### Crystals of space group P3m1, with calculated formation energy, elastic constant C13 and elastic constant C11

This entry gives formation energy, elastic constant C13 and elastic constant C11 for 12 crystals of space group P3m1. The values come from SevenNet-0 calculations in SevenNet. The mean atomic mass is not a calculated result. It follows from the formula.

```
crystal	mean atomic mass (u)	formation energy (eV/atom)	C13 (GPa)	C11 (GPa)
GaIn2Sb3	111	-0.115	27.06	53.87
FeNiPt	103	0.080	124.91	324.68
In3TlP4	84	-0.104	35.23	95.42
TaVC	81	-0.516	138.97	321.97
Ni3Si5Bi	58	-0.294	76.12	143.51
YAlIn2N4	50	-0.581	82.03	180.60
Al2Ga4SbN5	44	-0.625	34.63	210.80
AlBSbN	43	-0.250	61.00	119.06
ZnCo3Si5	43	-0.371	129.27	176.12
VFeC	40	-0.256	160.77	293.21
NbCr2CN2	39	-0.334	135.72	242.36
ScAlB2N4	19	-0.911	133.37	257.52
```

A higher elastic constant C13 mostly goes with a higher elastic constant C11 in this table. Ni3Si5Bi goes against this: its elastic constant C13 is higher than that of Al2Ga4SbN5 (76.12 GPa against 34.63 GPa), yet its elastic constant C11 is lower (143.51 GPa against 210.80 GPa). The highest elastic constant C11 is that of FeNiPt, at 324.68 GPa. The lowest elastic constant C11 is that of GaIn2Sb3, at 53.87 GPa.

These calculations do not show whether all of these crystals can be made. Some exist only on paper.